## Surface energy and density of states near the Fermi level of films with (010) faces

The table lists surface energy and density of states near the Fermi level for 8 films with (010) faces, calculated at the PBE level with Quantum ESPRESSO 7.5.

| crystal | crystal structure | film | surface energy (J/m²) | DOS within 0.2 eV of the Fermi level (states/eV per atom) |
|---|---|---|---|---|
| LiAg3Pd2H4(010) | Amm2 | 6.9 Å | 0.520 | 0.16 |
| In8CuAu(010) | C222 | 6.0 Å | 0.369 | 0.51 |
| HfTi2N3(010) | Immm | 4.4 Å | 1.388 | 0.59 |
| TiSi(010) | Pnma | 3.6 Å | 1.941 | 0.85 |
| ZrNi(010) | Cmcm | 15.0 Å | 1.576 | 0.91 |
| NbWMo(010) | Fmm2 | 4.6 Å | 2.710 | 1.09 |
| V3Ga(010) | Cmmm | 6.2 Å | 1.838 | 1.22 |
| CoNi3Pd2(010) | Amm2 | 5.6 Å | 1.852 | 1.50 |

Density of states near the Fermi level and surface energy tend to increase together across the table. An exception is V3Ga(010): its density of states near the Fermi level is higher than that of TiSi(010) (1.22 states/eV per atom against 0.85 states/eV per atom), yet its surface energy is lower (1.838 J/m² against 1.941 J/m²). The trend also fails for CoNi3Pd2(010) versus NbWMo(010), where the higher density of states near the Fermi level of CoNi3Pd2(010) (1.50 states/eV per atom vs. 1.09 states/eV per atom) is accompanied by a lower surface energy (1.852 J/m² vs. 2.710 J/m²).